Crystals that contain phosphorus: minimum optical phonon frequency and elastic constant C11

Below are 14 crystals that contain phosphorus, each with its minimum optical phonon frequency and elastic constant C11 as calculated with PET-OMat-S in UPET 0.3.1.

| crystal | structure | min. optical phonon at Γ (cm⁻¹) | C11 (GPa) |
|---|---|---|---|
| Ba2TaPS6 | R-3 | -256.91 | 66.4 |
| In3Bi2P | P3m1 | 17.94 | 58.0 |
| In5B2As3P4 | R3m | 28.13 | 65.6 |
| AlIn6As2P5 | R3m | 28.74 | 103.4 |
| Al2Ga6AsP7 | P3m1 | 37.27 | 143.6 |
| Zn2PbAsP | P4mm | 37.96 | 83.5 |
| Ga2In3P5 | R3m | 41.34 | 115.1 |
| LiGe2BiP4 | I-4 | 56.48 | 81.0 |
| InGe2BiP4 | I-4 | 57.86 | 90.8 |
| B6Sb5P | P3m1 | 58.82 | 222.9 |
| Si3P4 | P31c | 81.31 | 116.5 |
| GaAlP2 | P3m1 | 87.54 | 147.5 |
| Mg6SbPN2 | P4/mmm | 122.66 | 146.1 |
| NaZnP | half-Heusler | 161.30 | 98.8 |

The minimum optical phonon frequency ranges from -256.91 cm⁻¹ for Ba2TaPS6 up to 161.30 cm⁻¹ for NaZnP. Crystals with a higher elastic constant C11 mostly have a higher minimum optical phonon frequency too. Compare AlIn6As2P5 and LiGe2BiP4. The elastic constant C11 of AlIn6As2P5 is higher, 103.4 GPa against 81.0 GPa, but its minimum optical phonon frequency is lower: 28.74 cm⁻¹ against 56.48 cm⁻¹. Ba2TaPS6 and In5B2As3P4 have nearly the same elastic constant C11, 66.4 GPa and 65.6 GPa, but clearly different minimum optical phonon frequencies: -256.91 cm⁻¹ against 28.13 cm⁻¹. One thing to read off this table: a negative frequency here is an imaginary frequency written with a minus sign. Where one appears, the structure is not stable in this form.